For 13 sheets that contain sulfur, we calculated the ionisation energy and electron affinity with PBE in PySCF, and the results are listed in the table. Before these calculations, the structures had been relaxed with PBEsol, which is not the method used for the values here.

```
crystal       ionisation energy (eV)  electron affinity (eV)
TiSeS                            6.3                     5.8
Hf4P2Se3SCl2                     5.4                     5.1
BiSbS3                           5.8                     5.1
Bi4Te3S3                         5.6                     5.1
HfSeS                            5.9                     5.1
Sb4Te3S3                         4.9                     4.9
Hf4Te4SeS3                       4.8                     4.8
As4Te3S3                         4.8                     4.7
MnBi2S4                          5.5                     4.6
InS                              6.4                     4.4
In3Te2S                          5.6                     3.8
W3MoS8                           5.7                     3.7
WS2                              5.6                     3.6
```

Averaged over the 5 crystals that contain tellurium, the ionisation energy is 5.1 eV, compared with 5.8 eV for the remaining ones. If you look for a link between ionisation energy and electron affinity in these data, you will not find a clear one.